# The change in volume per atom, substitution energy and distance to the site's neighbours of point defects in crystals that contain arsenic

For 7 point defects in crystals that contain arsenic, the change in volume per atom, substitution energy and distance to the site's neighbours were calculated with PET-MAD-S 1.6+D3(BJ), using UPET 0.3.1. The table collects the results.

| crystal | crystal structure | defect | change in volume (%) | substitution energy (eV) | mean distance to neighbours (Å) |
|---|---|---|---|---|---|
| Al2Ga3As5 | Cm | C-doped, cell of 30 atoms | −4.34 | 2.05 | 2.012 |
| GaAl3As4 | P-43m | Be-doped, cell of 32 atoms | −1.69 | 0.62 | 2.281 |
| Ga5AsP4 | Cm | Mg-doped, cell of 30 atoms | 1.42 | 0.28 | 2.470 |
| GaIn4Sb3As2 | Cm | Zn-doped, cell of 30 atoms | −1.83 | 0.28 | 2.563 |
| GaAlAs2 | Pmn2_1 | Sn-doped, cell of 32 atoms | 1.62 | 0.81 | 2.589 |
| MgGeAs2 | I-42d | In-doped, cell of 32 atoms | 1.17 | −0.17 | 2.597 |
| CsCd4As3 | P4/mmm | Sr-doped, cell of 32 atoms | −3.83 | −0.31 | 4.039 |

The substitution energy and the distance to the site's neighbours tend to move in opposite directions: a higher substitution energy usually comes with a smaller distance to the site's neighbours. Sn-doped GaAlAs2 and Mg-doped Ga5AsP4 go against the tendency. With 0.81 eV against 0.28 eV, the substitution energy of Sn-doped GaAlAs2 is higher, while its distance to the site's neighbours, 2.589 Å, is larger than that of Mg-doped Ga5AsP4, 2.470 Å. For the distance to the site's neighbours, the mean is 2.294 Å over the 3 crystals that contain aluminium and 2.917 Å over all others. All defects are taken as neutral. Their energies are given for atoms exchanged with the pure elements.